Crystals of space group P6_3/mmc that contain oxygen: volume per atom and band gap

Below you will find 11 crystals of space group P6_3/mmc that contain oxygen, each with its volume per atom and band gap. These numbers were calculated, not measured: the method is r2SCAN, and the program is the unnamed code.

```json
[
  {"crystal": "LiInO2", "volume per atom (Å³)": 13.4, "band gap (eV)": 2.403},
  {"crystal": "LiGaO2", "volume per atom (Å³)": 10.7, "band gap (eV)": 3.381},
  {"crystal": "SrZrO3", "volume per atom (Å³)": 14.8, "band gap (eV)": 3.913},
  {"crystal": "LiAlO2", "volume per atom (Å³)": 9.7, "band gap (eV)": 4.581},
  {"crystal": "LuAuO2", "volume per atom (Å³)": 15.6, "band gap (eV)": 2.746},
  {"crystal": "ScZn4InO7", "volume per atom (Å³)": 12.3, "band gap (eV)": 1.782},
  {"crystal": "Cs2O", "volume per atom (Å³)": 30.8, "band gap (eV)": 1.235},
  {"crystal": "CoAgO2", "volume per atom (Å³)": 10.9, "band gap (eV)": 1.103},
  {"crystal": "BaZrO3", "volume per atom (Å³)": 15.5, "band gap (eV)": 3.670},
  {"crystal": "AlCuO2", "volume per atom (Å³)": 9.9, "band gap (eV)": 2.264},
  {"crystal": "NiAgO2", "volume per atom (Å³)": 11.3, "band gap (eV)": 0.000}
]
```

The largest band gap belongs to LiAlO2 (4.581 eV), and the smallest to NiAgO2 (0.000 eV). In this table, the band gap and the volume per atom are not related in any clear way. Look at the series LiAlO2 4.581 eV, LiGaO2 3.381 eV, LiInO2 2.403 eV. Only one element is swapped, each time for the next one down its group, and the band gap goes down every time. Averaged over the 3 crystals that contain lithium, the band gap is 3.455 eV. Over all the others, it is 2.089 eV.